Computed change in volume per atom and distance to the site's neighbours for point defects in crystals that contain selenium

Below are change in volume per atom and distance to the site's neighbours of 9 point defects in crystals that contain selenium. The values come from PET-OMat-S+D3(BJ) calculations run in UPET.

| crystal | crystal structure | defect | change in volume (%) | mean distance to neighbours (Å) |
|---|---|---|---|---|
| Hf3Se5S | P3m1 | As-doped, cell of 36 atoms | -0.25 | 2.646 |
| In2SeS | P-6m2 | Cl-doped, cell of 32 atoms | 0.02 | 2.711 |
| Cd3HgSeS3 | P3m1 | 16.7% In | 1.92 | 2.656 |
| MgZnSe2 | P-4m2 | 12.5% Fe | -1.09 | 2.435 |
| Cd2SeS | R3m | 14.3% As, −3% biaxial strain in the (0001) plane | 0.60 | 2.545 |
| Se | P3_121 | As-doped, +3% biaxial strain in the (0001) plane, cell of 27 atoms | -0.60 | 2.476 |
| SiSe2 | Ibam | As-doped, cell of 36 atoms | -0.78 | 2.345 |
| Al2Se2BrCl | Pmm2 | 12.5% Sb, −1.2% biaxial strain in the (001) plane | 1.87 | 2.689 |
| Ga3InSe3S | P3m1 | Sn-doped, cell of 32 atoms | 1.37 | 2.578 |

Change in volume per atom ranges from -1.09 % for MgZnSe2 with 12.5% Fe to 1.92 % for Cd3HgSeS3 with 16.7% In. A larger change in volume per atom generally goes with a larger distance to the site's neighbours, though not in every case.

The tendency does not hold for Cd3HgSeS3 with 16.7% In and Cl-doped In2SeS. Despite a larger change in volume per atom (1.92 % against 0.02 %), Cd3HgSeS3 with 16.7% In has a smaller distance to the site's neighbours, 2.656 Å against 2.711 Å. Comparing Cd2SeS with 14.3% As with As-doped Hf3Se5S gives a further exception. With 0.60 %, the change in volume per atom of Cd2SeS with 14.3% As is larger than the -0.25 % of As-doped Hf3Se5S, but the distance to the site's neighbours of Cd2SeS with 14.3% As is smaller: 2.545 Å versus 2.646 Å.